**Crystals that contain sulfur: mean nearest-neighbour distance, minimum direct gap and formation energy**

So what's in the table: 7 crystals that contain sulfur, with mean nearest-neighbour distance, minimum direct gap and formation energy for each, worked out using SOGGA in VASP.

\begin{tabular}{lrrrr}
\hline
crystal & structure & mean nearest-neighbour distance (Å) & minimum direct gap (eV) & formation energy (eV/atom) \\
\hline
PtS & P4\_2/mmc & 2.30 & 0.5 & -0.431 \\
In4SeC2S & I-4 & 2.29 & 0.5 & 0.214 \\
Cu2HgSiS4 & Pmn2\_1 & 2.22 & 0.6 & -0.427 \\
Ba2Ca2BiSbS & I4mm & 2.98 & 0.4 & -1.336 \\
Zn2BeSeS2 & I-4m2 & 2.24 & 2.4 & -0.763 \\
Ba2Ca2BiPS & I4mm & 2.93 & 0.3 & -1.238 \\
Ba2Ca2BiAsS & I4mm & 2.94 & 0.3 & -1.295 \\
\hline
\end{tabular}

Averaged over the 3 crystals that contain calcium, minimum direct gap comes to 0.3 eV. For all the others it's 1.0 eV. Minimum direct gap and mean nearest-neighbour distance mostly pull in opposite directions in this table. One exception is Ba2Ca2BiSbS against Ba2Ca2BiPS: Ba2Ca2BiSbS has the larger minimum direct gap (0.4 eV versus 0.3 eV), but its mean nearest-neighbour distance is larger, 2.98 Å versus 2.93 Å.